You'll find 8 crystals of space group Cm that contain phosphorus listed below together with their band gap, lattice parameter b and lattice parameter c, each calculated with r2SCAN+D3(BJ) using GPAW 26.7.0.

| crystal | band gap (eV) | b (Å) | c (Å) |
|---|---|---|---|
| AlIn3P4 | 1.636 | 4.076 | 7.0656 |
| Al4SbAs2P | 1.205 | 4.051 | 7.0149 |
| Al4As3P | 1.767 | 3.967 | 6.8662 |
| Ga4As3P | 1.238 | 3.951 | 6.8351 |
| AlGa3As2P2 | 1.639 | 3.929 | 6.8022 |
| AlGa3P4 | 1.908 | 3.860 | 6.6823 |
| AlB3P4 | 0.692 | 3.336 | 5.9038 |
| B2PN | 0.000 | 2.754 | 4.9525 |

- The lattice parameter b is largest for AlIn3P4, at 4.076 Å, and smallest for B2PN, at 2.754 Å.
- Sorted by lattice parameter b, the crystals stand in precisely the order they take when sorted by lattice parameter c.
- The mean lattice parameter b is 3.974 Å for the 4 crystals that contain arsenic and 3.506 Å for all the others.